Each row of the table is one of 6 crystals of space group P2/m, and the columns give the maximum atomic spin moment and mean nearest-neighbour distance. These values were obtained by calculation with PBE in VASP.

| crystal | max. spin moment of an atom (μB) | mean nearest-neighbour distance (Å) |
|---|---|---|
| Fe2Ni2PdPt | 2.90 | 2.529 |
| Mn5Pd3Pt2 | 3.94 | 2.704 |
| HfTiCr2N4 | 2.33 | 2.112 |
| Co5Ru | 1.75 | 2.489 |
| MnMo3N4 | 1.55 | 2.116 |
| Mg5CuO6 | 0.59 | 2.070 |

In this table, maximum atomic spin moment and mean nearest-neighbour distance tend to move in the same direction, with a larger maximum atomic spin moment in most cases pairing with a larger mean nearest-neighbour distance. HfTiCr2N4 and Co5Ru run against this tendency. HfTiCr2N4 has the larger maximum atomic spin moment of the two (2.33 μB and 1.75 μB), while its mean nearest-neighbour distance is smaller (2.112 Å and 2.489 Å). Of all the crystals listed, Mn5Pd3Pt2 has the largest maximum atomic spin moment and Mg5CuO6 the smallest maximum atomic spin moment, with 3.94 μB and 0.59 μB.